The table lists minimum direct gap, electron affinity and ionisation energy for 11 films with (11-20) faces, calculated with PBE in CP2K 2026.2. Geometries come from an earlier relaxation with LDA.

| crystal | crystal structure | film | minimum direct gap (eV) | electron affinity (eV) | ionisation energy (eV) |
|---|---|---|---|---|---|
| Li5Br2Cl3(11-20) | R-3m | 7.2 Å | 4.8 | 1.8 | 6.60 |
| ZnS(11-20) | R3m | 5.6 Å | 2.8 | 3.3 | 6.10 |
| Ga5AsP2N2(11-20) | R3m | 3.6 Å | 2.3 | 3.4 | 5.65 |
| Hg2AsI(11-20) | R3m | 4.4 Å | 2.2 | 3.4 | 5.56 |
| Ga2AsP(11-20) | R3m | 3.9 Å | 2.0 | 3.7 | 5.42 |
| Cd3Te2Se(11-20) | P3m1 | 4.5 Å | 2.2 | 3.2 | 5.36 |
| InAgAsI(11-20) | R3m | 4.3 Å | 2.0 | 3.4 | 5.27 |
| GaAlSb2(11-20) | R3m | 4.3 Å | 1.4 | 3.7 | 4.91 |
| GaInSb2(11-20) | P3m1 | 8.8 Å | 1.3 | 3.8 | 4.74 |
| ScGaN2(11-20) | R-3m | 4.6 Å | 0.2 | 3.5 | 3.79 |
| RbScO2(11-20) | R-3m | 6.4 Å | 2.6 | 1.0 | 3.64 |

The electron affinity spans 1.0 eV (RbScO2(11-20)) to 3.8 eV (GaInSb2(11-20)). Where the electron affinity is larger, the minimum direct gap is smaller in most cases. Not every pair follows this. For Ga5AsP2N2(11-20) the electron affinity is 3.4 eV, for Cd3Te2Se(11-20) it is 3.2 eV, yet the minimum direct gap of Ga5AsP2N2(11-20), at 2.3 eV, is larger than the 2.2 eV of Cd3Te2Se(11-20). Of the entries, 5 contain gallium. Their electron affinity averages 3.6 eV, that of the others 2.7 eV.